The change in volume per atom, maximum gap near the Fermi level and distance to the site's neighbours of point defects in crystals that contain carbon as calculated

Below are 16 point defects in crystals that contain carbon with their change in volume per atom, maximum gap near the Fermi level and distance to the site's neighbours. All values are calculated, with PBEsol in Quantum ESPRESSO.

```
crystal    crystal structure                      defect  change in volume (%)  max. gap near the Fermi level (eV)  mean distance to neighbours (Å)
TiC              zinc blende                       25% N                  -2.6                                0.31                             1.99
Ti2Si3C5                  Cm   N-doped, cell of 30 atoms                  -0.8                                1.11                             1.93
ZrSiC2                   R3m   N-doped, cell of 28 atoms                  -0.7                                1.18                             1.97
HfSi4C5                  I-4   N-doped, cell of 40 atoms                  -0.6                                1.60                             1.93
SiC                      R3m                        5% N                  -0.5                                1.33                             1.91
CsCSN                   Pnma                       25% B                  -0.2                                3.72                             1.32
Si4GeC5                 P3m1  Al-doped, cell of 40 atoms                   0.0                                1.13                             1.97
TiSiC2                P6_3mc  Ta-doped, cell of 32 atoms                   0.6                                1.09                             2.03
Na2PdC2                P-3m1  Rh-doped, cell of 30 atoms                   0.7                                0.32                             1.96
NaAlH2CO5               Imma   N-doped, cell of 40 atoms                   0.7                                3.83                             1.30
Mg2C3                   Pnnm                     8.33% O                   1.0                                1.45                             1.96
TiSi2C3                 P3m1  Zr-doped, cell of 48 atoms                   1.1                                0.99                             2.10
CaCd2C3N6               C2/m                     8.33% O                   2.7                                2.21                             1.22
ZnCdC2O6                 R-3                    12.5% Ga                   2.8                                2.93                             1.76
MgAl2C2                P-3m1                     8.33% P                   4.5                                1.56                             2.36
CuCSN                 P6_3mc  Cd-doped, cell of 32 atoms                   5.0                                1.07                             2.22
```

The maximum gap near the Fermi level of N-doped NaAlH2CO5, 3.83 eV, is the largest in the table, and that of TiC with 25% N, 0.31 eV, is the smallest. As a rule, the distance to the site's neighbours falls as the maximum gap near the Fermi level rises in this table, though not in every case. I note MgAl2C2 with 8.33% P and Rh-doped Na2PdC2 as one departure from the rule. The maximum gap near the Fermi level of MgAl2C2 with 8.33% P (1.56 eV) is larger than that of Rh-doped Na2PdC2 (0.32 eV), and still its distance to the site's neighbours, 2.36 Å, is larger than 1.96 Å.